I ran PBE calculations in FLEUR for 8 crystals that contain carbon, and the table gives the resulting densities of states near the Fermi level. All structures had been relaxed with LDA first, and the calculations here were done on those. The mean atomic mass was not a result of the calculations but followed from the formula.

| crystal | DOS within 0.2 eV of the Fermi level (states/eV per atom) | mean atomic mass (u) |
|---|---|---|
| LaSc3C (Pm-3m) | 1.282 | 57.16 |
| CrC (rock salt) | 1.008 | 32.00 |
| ZnCo6GeC2 (P4/mmm) | 0.566 | 51.56 |
| Ta2GeSnC2 (P3m1) | 0.518 | 96.21 |
| CrMoSe2C2 (P2/m) | 0.462 | 54.99 |
| Ta2VC3 (Immm) | 0.414 | 74.81 |
| Hf2TaNbCN3 (P4mm) | 0.348 | 85.61 |
| Ti3NbC4 (R-3m) | 0.245 | 35.57 |

Plotting the density of states near the Fermi level against the mean atomic mass for these crystals gave no clear pattern. In terms of density of states near the Fermi level, LaSc3C was at the top with 1.282 states/eV per atom and Ti3NbC4 at the bottom with 0.245 states/eV per atom.

The calculations did not establish that every crystal here can be made. Several are known only on paper.